## Calculated shear modulus, bulk modulus and mean nearest-neighbour distance of crystals of space group Pm that contain oxygen

The table below lists the shear modulus, bulk modulus and mean nearest-neighbour distance of 10 crystals of space group Pm that contain oxygen, as calculated with SevenNet-0 in SevenNet 0.13.0.

```
crystal,shear modulus (GPa),bulk modulus (GPa),mean nearest-neighbour distance (Å)
Cs2PNO6,4,14,1.7157
BaTiSO2,28,64,2.1582
La2LuYO6,36,82,2.2575
Li4MgZnSiGeO8,41,83,1.8149
Sc3InO6,45,151,2.0769
La3In4BiO12,47,134,2.2287
WSnO5,53,105,1.9292
TaNbV2O8,53,127,1.9427
ZnBe3SO3,57,104,1.7235
TiSi2SnO8,122,239,1.8633
```

A higher shear modulus is, for the most part, accompanied by a higher bulk modulus. This does not hold for ZnBe3SO3 and Sc3InO6. The shear modulus is 57 GPa for ZnBe3SO3 and 45 GPa for Sc3InO6, while the bulk modulus is 104 GPa and 151 GPa, so the bulk modulus of ZnBe3SO3 is lower. At the upper end of the range, TiSi2SnO8 reaches a shear modulus of 122 GPa. At the lower end stands Cs2PNO6, with 4 GPa. Calculations of this type do not indicate whether each of these crystals can be synthesised. Some are known only on paper.